## Crystals of three elements, calculated effective hole mass and minimum direct gap

Listed here are 10 crystals of three elements and their effective hole mass and minimum direct gap, each value calculated by GPAW with PBEsol+D3(BJ). Geometries come from an earlier relaxation with r2SCAN+D3(BJ).

| crystal | hole mass (mₑ) | minimum direct gap (eV) |
|---|---|---|
| Al2TeSe (P-6m2) | 0.360 | 1.09 |
| Ga4Se3S (P3m1) | 0.291 | 1.01 |
| SiPCl (Cc) | 0.369 | 0.82 |
| AsPO4 (Pnma) | 3.290 | 4.91 |
| Sn3Se4S2 (P3m1) | 0.587 | 1.00 |
| MgH2O2 (P-3m1) | 1.261 | 4.53 |
| Ga3InSe4 (P2_1/m) | 0.203 | 0.66 |
| MgZnI4 (P2/m) | 0.655 | 2.56 |
| Ga4Se3S (Cm) | 0.293 | 1.03 |
| Ga3In5Se8 (P3m1) | 0.173 | 0.40 |

Of all entries, AsPO4 has the largest effective hole mass, 3.290 mₑ, and Ga3In5Se8 the smallest effective hole mass, 0.173 mₑ. A larger minimum direct gap generally goes with a larger effective hole mass here, though not in every case.

Compare Al2TeSe and Sn3Se4S2. Al2TeSe has a larger minimum direct gap (1.09 eV vs 1.00 eV), but its effective hole mass is smaller: 0.360 mₑ vs 0.587 mₑ. For the 6 crystals that contain selenium, mean effective hole mass is 0.318 mₑ. For all others it is 1.394 mₑ.